The band gaps shown here were obtained from PBE+D3(BJ) calculations in VASP 6.6.1 for 9 crystals that contain boron. Before these calculations, all structures had been relaxed with PBE. The column with the mean atomic mass was added from the formulas and was not an output of the calculations.

| crystal | band gap (eV) | mean atomic mass (u) |
|---|---|---|
| AlGa2BAs4 (Pm) | 0.468 | 60 |
| Ba2HgB2O6 (R-3m) | 1.470 | 54 |
| InBP2 (P3m1) | 0.000 | 47 |
| AgBS2 (I-42d) | 2.067 | 46 |
| Li3HgB4C4 (P2/m) | 0.000 | 26 |
| Li3AuB4C4 (P2/m) | 0.000 | 26 |
| LiBS2 (I-42d) | 2.518 | 20 |
| SrLi8CdB4O12 (P2/m) | 3.563 | 19 |
| Li3CuB4C4 (P2/m) | 0.299 | 15 |

Splitting the table into the 3 crystals that contain carbon and the rest gave a mean band gap of 0.100 eV for the first group and 1.681 eV for the second. Sorting the crystals by mean atomic mass did not bring them into any recognisable order of band gap. These calculations did not show whether all of these crystals can actually be made, and some of them exist only on paper.